## Table of maximum zone-centre phonon frequency without LO shift, Poisson's ratio, elastic constant C12 and elastic constant C33 for crystals of three elements

Each row is one of 17 crystals of three elements. The columns give the maximum zone-centre phonon frequency without LO shift, Poisson's ratio, elastic constant C12 and elastic constant C33. These are calculated values (PET-OMat-S, UPET).

| crystal | structure | max. phonon at Γ, no LO shift (cm⁻¹) | Poisson's ratio | C12 (GPa) | C33 (GPa) |
|---|---|---|---|---|---|
| Mn3Fe2Pt3 | P-4m2 | 226.86 | 0.21 | 115.2 | 149 |
| V2Ir9W | R3m | 252.32 | 0.26 | 208.7 | 671 |
| Ta4Nb3C7 | R3m | 644.89 | 0.26 | 176.4 | 481 |
| Ti2InW | P4/mmm | 282.55 | 0.28 | 106.0 | 170 |
| TiTaAl2 | I4/mmm | 305.70 | 0.28 | 129.9 | 196 |
| AlIn2N3 | I-4m2 | 625.51 | 0.29 | 52.0 | 188 |
| CaLi9Co2 | P6/mmm | 391.95 | 0.30 | 16.2 | 31 |
| ThInTe | P4/nmm | 143.35 | 0.30 | 68.7 | 84 |
| TaW2Mo | P4/mmm | 225.56 | 0.33 | 215.2 | 419 |
| CdHgS2 | P-4m2 | 263.34 | 0.35 | 28.8 | 63 |
| HgCdSe2 | P-4m2 | 164.92 | 0.35 | 23.8 | 53 |
| Ti2AlCo | P4/mmm | 292.23 | 0.36 | 73.5 | 154 |
| Cu3SbTe4 | I-42m | 172.08 | 0.37 | 43.1 | 61 |
| CuPtSn2 | P-3m1 | 217.38 | 0.39 | 93.0 | 170 |
| NiRu2Si6 | I4/mmm | 335.23 | 0.41 | 141.5 | 195 |
| In4NiCu7 | P-3m1 | 190.17 | 0.42 | 89.8 | 172 |
| Ni2SeS | P-6m2 | 223.68 | 0.43 | 107.4 | 161 |

The elastic constant C33 spans from 31 GPa for CaLi9Co2 to 671 GPa for V2Ir9W. As a rule, a higher elastic constant C33 comes with a higher elastic constant C12. There may be exceptions.

Take AlIn2N3 and Mn3Fe2Pt3. The elastic constant C33 of AlIn2N3 is higher (188 GPa vs. 149 GPa), but its elastic constant C12 is lower (52.0 GPa vs. 115.2 GPa). This goes against the trend. In4NiCu7 and Ni2SeS are also an exception. In4NiCu7 has the higher elastic constant C33 (172 GPa against 161 GPa). But its elastic constant C12 is lower: 89.8 GPa against 107.4 GPa. Split the table into two groups. The 3 crystals that contain tungsten have a mean elastic constant C33 of 420 GPa. The rest have a mean of 154 GPa.